Calculated distance to the site's neighbours and change in volume per atom for point defects in crystals that contain sulfur

For 9 point defects in crystals that contain sulfur we have calculated the distance to the site's neighbours and change in volume per atom with PBEsol, using the unnamed plane-wave code, and the results are collected in the following table.

| crystal | crystal structure | defect | mean distance to neighbours (Å) | change in volume (%) |
|---|---|---|---|---|
| CuInS2 | I-42d | 25% Ga | 2.32 | -3.1 |
| Cu2ZnSnS4 | I-42m | Nb-doped, cell of 32 atoms | 2.34 | -0.7 |
| FeCu2SnS4 | Fmm2 | Pd-doped, cell of 32 atoms | 2.35 | 0.4 |
| KY2CuS4 | Cmcm | N-doped, cell of 32 atoms | 2.45 | -2.6 |
| TaInSe2S2 | P2_1/c | 12.5% As | 2.58 | 1.3 |
| Cd4TeSe2S | Pm | As-doped, cell of 32 atoms | 2.58 | -1.5 |
| CsCrS2 | R-3m | Sb-doped, cell of 28 atoms | 2.62 | 2.6 |
| MgS | P6_3mc | In-doped, cell of 32 atoms | 2.63 | 1.9 |
| CsAg3S2 | C2/m | 8.33% Cl | 2.91 | 0.6 |

In most cases, a crystal with a larger change in volume per atom also has a larger distance to the site's neighbours, though this should be read as a tendency rather than a strict rule. The tendency does not hold for Nb-doped Cu2ZnSnS4 and N-doped KY2CuS4. With a larger change in volume per atom (-0.7 % against -2.6 %), Nb-doped Cu2ZnSnS4 still has a smaller distance to the site's neighbours (2.34 Å against 2.45 Å). Another case of this kind is Pd-doped FeCu2SnS4 set beside As-doped Cd4TeSe2S: the change in volume per atom of Pd-doped FeCu2SnS4 is larger (0.4 % versus -1.5 %), whereas its distance to the site's neighbours is smaller, 2.35 Å against 2.58 Å for As-doped Cd4TeSe2S. In the table, Sb-doped CsCrS2 has the largest change in volume per atom and CuInS2 with 25% Ga the smallest, with values of 2.6 % and -3.1 % respectively. For the 4 crystals that contain copper, the mean change in volume per atom is -1.5 %, and for all the others it is 1.0 %.